Calculations with MACE-MPA-0+D3(BJ), run in MACE 0.3.16, supply the mean nearest-neighbour distance, Young's modulus and longitudinal speed of sound of the 10 crystals that contain boron in the table.

```
crystal            mean nearest-neighbour distance (Å)  Young's modulus (GPa)  longitudinal speed of sound (km/s)
TaNbB2O8 (I-4m2)                                  1.57                  357.2                                8.24
GaB3N4 (P-43m)                                    1.64                  497.5                               11.15
ScAlB2N4 (P-42m)                                  1.73                  232.5                               10.01
B2S3 (P3_121)                                     1.81                   47.9                                5.03
B6As5N (P31m)                                     1.88                  211.5                                7.21
GaCu2BS4 (I-4)                                    2.06                  105.7                                5.91
Ga2BP3 (Imm2)                                     2.11                  114.9                                6.12
In2BP3 (Imm2)                                     2.17                   69.4                                4.89
Ga3BP4 (R3m)                                      2.21                  111.0                                6.18
BSb (zinc blende)                                 2.28                  149.8                                5.98
```

As a rule, the crystals with the higher longitudinal speed of sound also show the higher Young's modulus. Compare Ga3BP4 with BSb: the longitudinal speed of sound of Ga3BP4, 6.18 km/s, exceeds that of BSb, 5.98 km/s, yet the Young's modulus of Ga3BP4, 111.0 GPa, is lower than the 149.8 GPa of BSb. At the top of the range in longitudinal speed of sound stands GaB3N4 with 11.15 km/s. At the bottom stands In2BP3 with 4.89 km/s.